A table of formation energy, volume per atom and density for crystals with the half-Heusler structure that contain copper

Using PET-OMAD-S in UPET, we obtained the formation energy, volume per atom and density of 10 crystals with the half-Heusler structure that contain copper. The table shows them. The mean atomic mass follows directly from the composition. It is not computed.

| crystal | mean atomic mass (u) | formation energy (eV/atom) | volume per atom (Å³) | density (g/cm³) |
|---|---|---|---|---|
| InCuAu | 125.1 | 0.04 | 19.64 | 10.58 |
| AlCuIr | 94.2 | 0.03 | 14.87 | 10.52 |
| GaCuC | 48.4 | 0.72 | 10.97 | 7.33 |
| AlCuRu | 63.9 | 0.24 | 14.67 | 7.23 |
| InCuGe | 83.7 | 0.24 | 19.52 | 7.12 |
| AlCuAg | 66.1 | 0.11 | 16.53 | 6.64 |
| ScCuSn | 75.7 | -0.61 | 19.36 | 6.50 |
| AlInCu | 68.4 | -0.04 | 17.98 | 6.32 |
| MgCuSn | 68.9 | -0.20 | 19.38 | 5.90 |
| LiCuS | 34.2 | -0.76 | 13.65 | 4.16 |

In most cases, a higher mean atomic mass goes with a larger volume per atom. Compare AlCuIr with MgCuSn. The mean atomic mass of AlCuIr is higher, at 94.2 u against 68.9 u. But its volume per atom is smaller, at 14.87 Å³ against 19.38 Å³.